Computed band gap and ionisation energy of films with (11-20) faces

The data set covers 8 films with (11-20) faces. For each crystal it gives band gap and ionisation energy, calculated with HSEsol using VASP. The input structures had been relaxed with PBE.

```
crystal           crystal structure                    film  band gap (eV)  ionisation energy (eV)
Hg2TeSe(11-20)                 P3m1                   9.1 Å           1.29                     5.9
ScInN2(11-20)                  R-3m                   9.9 Å           1.29                     4.9
Mg2SeS(11-20)                  P3m1                  10.3 Å           3.82                     6.9
In2SbAs(11-20)                 P3m1                   9.1 Å           1.37                     5.3
LaInCu2O4(11-20)                  –  8 Å, In at the surface           2.71                     6.1
Sn2SeS(11-20)                  R-3m                   8.4 Å           1.40                     5.1
Hg2SeS(11-20)                  P3m1                   8.7 Å           1.57                     6.2
Al2InP2N(11-20)                P3m1                   3.7 Å           2.81                     6.3
```

Where the band gap is larger, the ionisation energy is usually higher too. Sn2SeS(11-20) and Hg2TeSe(11-20) run against this tendency. The band gap of Sn2SeS(11-20) is larger, at 1.40 eV against 1.29 eV. Yet its ionisation energy is lower, at 5.1 eV against 5.9 eV. The ionisation energy ranges from 4.9 eV for ScInN2(11-20) to 6.9 eV for Mg2SeS(11-20).